Memo on band gaps of crystals of space group P4mm

The table below lists the band gaps of 18 crystals of space group P4mm, which I calculated with AM05 in VASP. I did not relax the structures in this step. They had been relaxed with PBEsol beforehand. I derived the mean atomic mass from each formula. It is not an output of the calculations.

| crystal | band gap (eV) | mean atomic mass (u) |
|---|---|---|
| Mg2MnZnO4 | 0.000 | 29 |
| Mg2ZnGeO4 | 0.700 | 31 |
| Mg2ZnCdO4 | 0.678 | 36 |
| BaSrTi2O6 | 1.795 | 42 |
| CoSbO3 | 0.000 | 46 |
| Mg2ZnHgO4 | 0.000 | 47 |
| Ba2ZrTiO6 | 2.337 | 51 |
| SrHfO3 | 3.684 | 63 |
| ZrTi2Pb3O9 | 1.611 | 64 |
| Co2Pd2IrSi5 | 0.000 | 66 |
| CoPdSiGe | 0.000 | 67 |
| TiSnPb2O6 | 2.278 | 68 |
| ZrNb2Pb3O9 | 0.000 | 70 |
| SrHfS3 | 0.601 | 72 |
| ZrSn2Pb3O9 | 1.925 | 73 |
| PdPtSiGe | 0.000 | 101 |
| SrHfSe3 | 0.262 | 101 |
| PdPtGe2 | 0.000 | 112 |

- I see a steady decrease of the band gap in SrHfO3 3.684 eV, SrHfS3 0.601 eV, SrHfSe3 0.262 eV, where one element moves down its group from one crystal to the next.
- Comparing mean atomic mass with band gap across these crystals gives no recognisable trend.
- Averaged over the 4 crystals that contain titanium, the band gap is 2.005 eV, against 0.561 eV for the rest.